The table lists the shear modulus, formation energy, Poisson's ratio and bulk modulus of 6 crystals that contain ruthenium, calculated with rev-vdW-DF2 in CP2K 2026.2.

| crystal | shear modulus (GPa) | formation energy (eV/atom) | Poisson's ratio | bulk modulus (GPa) |
|---|---|---|---|---|
| RuS2 (P6_3/mmc) | 23.1 | -0.3243 | 0.33 | 59.50 |
| RuBi2 (Pnnm) | 53.8 | 0.2062 | 0.25 | 90.54 |
| RuSb2 (Pnnm) | 75.1 | -0.0914 | 0.22 | 110.78 |
| RuSbAs (Pmn2_1) | 87.2 | -0.1699 | 0.22 | 127.31 |
| RuS2 (Pa-3) | 126.8 | -0.7941 | 0.21 | 180.26 |
| AlRu (CsCl type) | 106.2 | -0.5934 | 0.28 | 202.50 |

As a tendency, crystals with a higher shear modulus showed a lower formation energy. RuSb2 and RuS2 (P6_3/mmc) went against this. RuSb2 had the higher shear modulus, 75.1 GPa against 23.1 GPa, but its formation energy, -0.0914 eV/atom, was higher than the -0.3243 eV/atom of RuS2 (P6_3/mmc). For formation energy, the extremes were RuBi2 at 0.2062 eV/atom and RuS2 (Pa-3) at -0.7941 eV/atom.